# Density and volume per atom of selected crystals that contain niobium

Calculated values of density and volume per atom are tabulated for 16 crystals that contain niobium. The method is vdW-DF-cx and the program SIESTA 5.4.2. The mean atomic mass needs no calculation beyond the formula itself.

| crystal | structure | density (g/cm³) | volume per atom (Å³) | mean atomic mass (u) |
|---|---|---|---|---|
| NbW | Cmme | 13.817 | 16.630 | 138.37 |
| NbW | Cmmm | 13.863 | 16.575 | 138.37 |
| NbReTe3S | P3m1 | 8.102 | 23.705 | 115.66 |
| NbPtTe2S2 | P2/m | 7.804 | 21.538 | 101.22 |
| NbRh3 | Cu3Au type | 11.601 | 14.371 | 100.41 |
| Nb3Zn | Pmm2 | 8.453 | 16.900 | 86.02 |
| TaNbN2 | P4/mmm | 11.742 | 10.672 | 75.47 |
| LiNbSe3 | R-3c | 5.003 | 22.354 | 67.35 |
| HfTiNb2Si4 | R3m | 6.320 | 17.226 | 65.56 |
| Ba2LaNbO6 | C2/m | 6.236 | 16.041 | 60.25 |
| CsNbO3 | cubic perovskite | 6.535 | 13.915 | 54.76 |
| ZrNbC2 | P-3m1 | 7.235 | 11.943 | 52.04 |
| NbAgSe2O7 | Cmcm | 5.191 | 13.689 | 42.79 |
| Nb2O5 | I4/mmm | 3.326 | 18.960 | 37.97 |
| KNbO3 | P4mm | 4.634 | 12.900 | 36.00 |
| LiNbO2 | P6_3/mmc | 5.708 | 9.588 | 32.96 |

The highest density belongs to NbW (Cmmm) (13.863 g/cm³) and the lowest to Nb2O5 (3.326 g/cm³). Crystals with a higher density mostly have a higher mean atomic mass as well. Compare ZrNbC2 with LiNbSe3: the density is 7.235 g/cm³ and 5.003 g/cm³ respectively, so ZrNbC2 has the higher density, yet its mean atomic mass is lower (52.04 u against 67.35 u). The volume per atom of LiNbSe3 is 22.354 Å³, compared with 11.943 Å³ for ZrNbC2. This larger volume outweighs its heavier atoms, so LiNbSe3 is the less dense. For the 6 crystals that contain oxygen, the mean density is 5.272 g/cm³. The remaining crystals give 9.394 g/cm³. These results say nothing about whether every crystal listed can actually be made. Some of them exist only on paper.